The table below collects the mean nearest-neighbour distances for 14 crystals of space group C2/m, computed with PET-OMat-S in UPET 0.3.1. As for the mean atomic mass, that's read straight off the formula rather than computed.

| crystal | mean nearest-neighbour distance (Å) | mean atomic mass (u) |
|---|---|---|
| Ge3SnS4 | 2.6333 | 58.1 |
| Al8Si3C3 | 2.1100 | 24.0 |
| AlCo | 2.4331 | 43.0 |
| Mg4Ni3 | 2.4816 | 39.0 |
| Ti5CN4 | 2.1195 | 30.7 |
| GaInSbP | 2.8239 | 84.3 |
| LiTl2Bi3Se6 | 2.9794 | 126.4 |
| Rb4PdPtC4 | 2.1835 | 69.1 |
| ReMo4 | 2.7140 | 114.0 |
| Ti4Si3Ge | 2.6179 | 43.5 |
| NiIrSi4 | 2.3797 | 60.5 |
| Mg2MnB6 | 1.9470 | 18.7 |
| Nb2O5 | 1.8834 | 38.0 |
| Si5Ge | 2.3727 | 35.5 |

As a rough rule in this table, a larger mean nearest-neighbour distance goes along with a higher mean atomic mass, with some exceptions. Take Mg4Ni3 and Rb4PdPtC4, though. The mean nearest-neighbour distance of Mg4Ni3 is larger, 2.4816 Å to 2.1835 Å, but its mean atomic mass, at 39.0 u, is lower than the 69.1 u of Rb4PdPtC4. If we look down the mean nearest-neighbour distance column, LiTl2Bi3Se6 has the largest mean nearest-neighbour distance, 2.9794 Å, while Nb2O5 has the smallest mean nearest-neighbour distance, 1.8834 Å.